For 9 crystals of space group C2/m, the volume per atom and formation energy were calculated with PBE+D3(BJ), using GPAW. The results are collected in the table that follows. The column for mean atomic mass stands apart from the others, since it is obtained from the formula alone.

| crystal | volume per atom (Å³) | mean atomic mass (u) | formation energy (eV/atom) |
|---|---|---|---|
| ZrHfSn2Se4S4 | 23.54 | 79.27 | -0.910 |
| TiPtSe2S2 | 19.45 | 77.50 | -0.763 |
| Ta2Se3S2 | 21.62 | 94.70 | -0.720 |
| InSe | 25.73 | 96.90 | -0.486 |
| ReMoS4 | 16.98 | 68.40 | -0.726 |
| Hf3Te2Se2S2 | 25.46 | 112.53 | -1.265 |
| HfSn2Se6 | 25.33 | 98.86 | -0.652 |
| As2Se3 | 22.78 | 77.35 | -0.127 |
| TiSnS4 | 20.37 | 49.14 | -0.911 |

Read row by row, the table suggests that the mean atomic mass mostly follows the volume per atom upward. The trend fails for ZrHfSn2Se4S4 against Ta2Se3S2: ZrHfSn2Se4S4 leads in volume per atom (23.54 Å³ against 21.62 Å³), but its mean atomic mass is lower (79.27 u against 94.70 u). Among these crystals, InSe has the largest volume per atom, at 25.73 Å³, and ReMoS4 the smallest, at 16.98 Å³. These calculations do not reveal whether each crystal can be made in practice. Some of the structures considered here are purely hypothetical.